**Effective hole mass, mean nearest-neighbour distance and effective electron mass of crystals that contain selenium**

Using PBEsol in CP2K, we calculated the effective hole mass, mean nearest-neighbour distance and effective electron mass of 14 crystals that contain selenium, and the results are listed below.

| crystal | structure | hole mass (mₑ) | mean nearest-neighbour distance (Å) | electron mass (mₑ) |
|---|---|---|---|---|
| Cd3Te2Se | Imm2 | 0.1 | 2.7186 | 0.042 |
| MgZn3Se4 | P3m1 | 0.3 | 2.4709 | 0.099 |
| MgCd3Se2S2 | P3m1 | 0.3 | 2.5525 | 0.107 |
| Zn5Se2S3 | R3m | 0.3 | 2.3587 | 0.128 |
| CaSe | rock salt | 0.4 | 2.9510 | 0.353 |
| Zn2Pb6Se5S3 | Pm | 0.4 | 2.7047 | 0.281 |
| MgSe | zinc blende | 0.4 | 2.5989 | 0.170 |
| Al2Ag2SeS3 | C2 | 0.6 | 2.3506 | 0.179 |
| Al2Au2SeS3 | C2 | 0.6 | 2.3240 | 0.330 |
| Ba3SeO2 | P-3m1 | 0.7 | 2.8788 | 0.440 |
| ScAl2GaSe6 | R3 | 0.8 | 2.5587 | 0.354 |
| KHgSe | C2/m | 1.0 | 2.9373 | 0.233 |
| CdPbSe2 | P6_3mc | 1.1 | 2.7186 | 0.246 |
| TeSeO6 | R-3 | 2.5 | 1.8509 | 0.343 |

Crystals with a larger effective electron mass tend to have a larger effective hole mass as well, though there are exceptions. Exceptions exist. Take CaSe: its effective electron mass, 0.353 mₑ, is larger than that of KHgSe, 0.233 mₑ. Yet its effective hole mass, 0.4 mₑ, is smaller than that of KHgSe, 1.0 mₑ. At the top end of the effective hole mass range sits TeSeO6 with 2.5 mₑ, and at the bottom end sits Cd3Te2Se with 0.1 mₑ.